## Electronic permittivity and band gap of crystals of three elements

The table lists the electronic permittivity and band gap of 7 crystals of three elements, calculated with BLYP in VASP. The structures were relaxed beforehand with PBEsol. The mean atomic mass needs no calculation beyond the formula.

| crystal | structure | electronic relative permittivity | mean atomic mass (u) | band gap (eV) |
|---|---|---|---|---|
| AlBN2 | P3m1 | 4.705 | 16 | 4.510 |
| Na3LiCl4 | Pm-3m | 2.569 | 27 | 5.444 |
| NaLiCl2 | P4/mmm | 2.669 | 25 | 5.737 |
| Cs2SnF6 | Fm-3m | 2.085 | 55 | 5.829 |
| NaLi3Cl4 | Pm-3m | 2.794 | 23 | 6.138 |
| Cs2GeF6 | Fm-3m | 2.073 | 50 | 6.397 |
| Cs2SiF6 | Fm-3m | 2.024 | 45 | 7.370 |

AlBN2 has the highest electronic permittivity, 4.705, and Cs2SiF6 the lowest, 2.024. Mean atomic mass and electronic permittivity tend to move in opposite directions, a higher mean atomic mass mostly paired with a lower electronic permittivity.

Against this tendency, Cs2SnF6 has a higher mean atomic mass than Cs2SiF6 (55 u against 45 u) and yet a higher electronic permittivity (2.085 against 2.024). The 3 crystals that contain fluorine have a mean electronic permittivity of 2.061, the others one of 3.184.